Table of heat capacity at 300 K and elastic constant C12: crystals of space group P-4m2

For 11 crystals of space group P-4m2, the heat capacity at 300 K and elastic constant C12 given here were computed at the PBEsol level using VASP.

```json
[
  {"crystal": "ScInN2", "isobaric heat capacity at 300 K (J/(K·mol of atoms))": 19.2, "C12 (GPa)": 76},
  {"crystal": "ScAlN2", "isobaric heat capacity at 300 K (J/(K·mol of atoms))": 17.4, "C12 (GPa)": 66},
  {"crystal": "ZnCd2HgS4", "isobaric heat capacity at 300 K (J/(K·mol of atoms))": 23.1, "C12 (GPa)": 39},
  {"crystal": "MgHgS2", "isobaric heat capacity at 300 K (J/(K·mol of atoms))": 22.7, "C12 (GPa)": 39},
  {"crystal": "Zn4Se3S", "isobaric heat capacity at 300 K (J/(K·mol of atoms))": 23.5, "C12 (GPa)": 34},
  {"crystal": "Al2AsP", "isobaric heat capacity at 300 K (J/(K·mol of atoms))": 21.4, "C12 (GPa)": 34},
  {"crystal": "AlGa3P4", "isobaric heat capacity at 300 K (J/(K·mol of atoms))": 21.6, "C12 (GPa)": 31},
  {"crystal": "GaIn3P4", "isobaric heat capacity at 300 K (J/(K·mol of atoms))": 22.5, "C12 (GPa)": 31},
  {"crystal": "MgCdTe2", "isobaric heat capacity at 300 K (J/(K·mol of atoms))": 23.9, "C12 (GPa)": 24},
  {"crystal": "Al3GaSb4", "isobaric heat capacity at 300 K (J/(K·mol of atoms))": 23.1, "C12 (GPa)": 23},
  {"crystal": "AlIn3Sb4", "isobaric heat capacity at 300 K (J/(K·mol of atoms))": 23.9, "C12 (GPa)": 22}
]
```

Crystals with a higher heat capacity at 300 K tend to have a lower elastic constant C12, although the trend is not without exceptions. The trend does not hold for ZnCd2HgS4 and AlGa3P4. Although the heat capacity at 300 K of ZnCd2HgS4 is higher (23.1 J/(K·mol of atoms) compared with 21.6 J/(K·mol of atoms)), its elastic constant C12 of 39 GPa is higher than the 31 GPa of AlGa3P4. Another exception concerns MgHgS2 and Al2AsP. Although the heat capacity at 300 K of MgHgS2 (22.7 J/(K·mol of atoms)) is higher than that of Al2AsP (21.4 J/(K·mol of atoms)), the elastic constant C12 of MgHgS2 (39 GPa) is higher than that of Al2AsP (34 GPa).